# Computed formation energy, volume per atom and density across crystals of three elements

Collected here are the formation energy, volume per atom and density of 8 crystals of three elements, as obtained from MACE-MPA-0 calculations in MACE.

```
crystal            formation energy (eV/atom)  volume per atom (Å³)  density (g/cm³)
VPbS3 (P6_3/mmc)                      -0.5811                  20.4              5.8
ZrHfSi4 (P2/c)                        -0.4987                  16.2              6.5
LaZnTl (P6_3/mmc)                     -0.3734                  25.8              8.8
Sc5Al2N7 (C2/m)                       -1.6764                  10.7              4.2
Na3InSe2 (Pmmm)                       -0.6433                  33.3              2.8
Sn2TeSe (R-3m)                        -0.3690                  30.1              6.1
Zr3SiO8 (R-3m)                        -3.0347                  10.6              5.6
ZrHfN2 (Fdd2)                         -1.7408                  11.9             10.3
```

At one end of the range lies Sn2TeSe, with a formation energy of -0.3690 eV/atom. At the other lies Zr3SiO8, with -3.0347 eV/atom. In most cases, a crystal with a larger volume per atom also has a higher formation energy. For Na3InSe2 and ZrHfSi4 the tendency does not hold. With 33.3 Å³, the volume per atom of Na3InSe2 is larger than the 16.2 Å³ of ZrHfSi4, yet its formation energy, -0.6433 eV/atom, is lower than -0.4987 eV/atom. Sc5Al2N7 and Zr3SiO8 have nearly the same volume per atom, 10.7 Å³ and 10.6 Å³, but clearly different formation energy, -1.6764 eV/atom and -3.0347 eV/atom. The 3 crystals that contain zirconium have a mean formation energy of -1.7581 eV/atom, the others one of -0.7286 eV/atom.